**The minimum direct gap, ionisation energy and mean nearest-neighbour distance of films with (001) faces**

The table brings together 17 films with (001) faces and their minimum direct gap, ionisation energy and mean nearest-neighbour distance, every figure the result of a calculation with PBE, run in VASP.

| crystal | crystal structure | film | minimum direct gap (eV) | ionisation energy (eV) | mean nearest-neighbour distance (Å) |
|---|---|---|---|---|---|
| Al4SiO8(001) | C2/m | 14.8 Å | 2.53 | 6.50 | 1.779 |
| GeSnO4(001) | I4_1/a | 10.9 Å | 1.15 | 7.80 | 1.876 |
| LaNbO4(001) | I4_1/a | 11.7 Å | 4.00 | 6.91 | 1.964 |
| ZnF2(001) | rutile | 7.9 Å | 3.61 | 7.67 | 1.971 |
| YTaO4(001) | P2_1/c | 11.3 Å | 4.00 | 6.11 | 1.979 |
| SnO2(001) | Pbcn | 5.3 Å | 0.81 | 7.33 | 2.025 |
| HfO2(001) | Pbca | 10.2 Å | 3.68 | 7.25 | 2.035 |
| Zr3Ti3S4O8(001) | – | 8 Å, S at the surface | 1.46 | 6.81 | 2.047 |
| CdSnO3(001) | C2/m | 14.4 Å | 0.93 | 7.13 | 2.083 |
| Y2HfO5(001) | Cmcm | 16.3 Å | 3.20 | 4.34 | 2.106 |
| YSc4N5(001) | I4/m | 9.2 Å | 0.17 | 3.38 | 2.217 |
| Ba2PbO4(001) | I4/mmm | 6.7 Å | 1.67 | 3.74 | 2.385 |
| RuTe2(001) | Pa-3 | 12.9 Å | 0.33 | 4.84 | 2.611 |
| SnSe(001) | rock salt | 9.0 Å | 0.39 | 4.20 | 2.925 |
| KNaSe(001) | Pnma | 8.8 Å | 1.76 | 3.33 | 2.970 |
| TlCl(001) | rock salt | 16.3 Å | 2.71 | 5.48 | 3.142 |
| CsCl(001) | rock salt | 14.2 Å | 4.62 | 5.76 | 3.495 |

On the whole, crystals with a larger mean nearest-neighbour distance have a lower ionisation energy, though the rule is not strict. The comparison of CsCl(001) with YSc4N5(001) goes against the trend. With 3.495 Å to 2.217 Å, CsCl(001) has the larger mean nearest-neighbour distance, but with 5.76 eV to 3.38 eV, its ionisation energy is the higher of the two. A further exception comes from SnO2(001) and Al4SiO8(001). The mean nearest-neighbour distance of SnO2(001) is larger, 2.025 Å compared with 1.779 Å, but its ionisation energy of 7.33 eV is higher than the 6.50 eV found for Al4SiO8(001). The mean nearest-neighbour distance spans the range from 1.779 Å for Al4SiO8(001) to 3.495 Å for CsCl(001). CdSnO3(001) (2.083 Å) and Y2HfO5(001) (2.106 Å) are a near match in mean nearest-neighbour distance. In ionisation energy, however, they stand well apart, at 7.13 eV and 4.34 eV.